**Table of density of states near the Fermi level, mean nearest-neighbour distance and maximum zone-centre phonon frequency without LO shift for crystals of space group P4/mmm that contain titanium**

Here we give the density of states near the Fermi level, mean nearest-neighbour distance and maximum zone-centre phonon frequency without LO shift of 10 crystals of space group P4/mmm that contain titanium. The values come from r2SCAN calculations in the unnamed plane-wave code.

\begin{tabular}{lrrr}
\hline
crystal & DOS within 0.2 eV of the Fermi level (states/eV per atom) & mean nearest-neighbour distance (Å) & max. phonon at Γ, no LO shift (cm⁻¹) \\
\hline
HfTi3 & 1.61 & 2.92 & 218 \\
TiTaW2 & 1.19 & 2.77 & 268 \\
TiTa3Ru2 & 0.61 & 2.75 & 284 \\
Ti2AlPt & 1.02 & 2.75 & 321 \\
Ti2CuRu & 0.91 & 2.65 & 327 \\
ZrTiN2 & 0.41 & 2.21 & 571 \\
TiNbCN & 0.36 & 2.18 & 597 \\
TiAlN2 & 0.25 & 2.07 & 616 \\
TiVC2 & 0.41 & 2.11 & 682 \\
HfTi3C4 & 0.14 & 2.15 & 705 \\
\hline
\end{tabular}

As a rule, the maximum zone-centre phonon frequency without LO shift is lower where the mean nearest-neighbour distance is larger. The rule does not always hold. TiAlN2 and HfTi3C4 are a counterexample. With 2.15 Å against 2.07 Å, HfTi3C4 has the larger mean nearest-neighbour distance. But its maximum zone-centre phonon frequency without LO shift is higher: 705 cm⁻¹, against 616 cm⁻¹ for TiAlN2.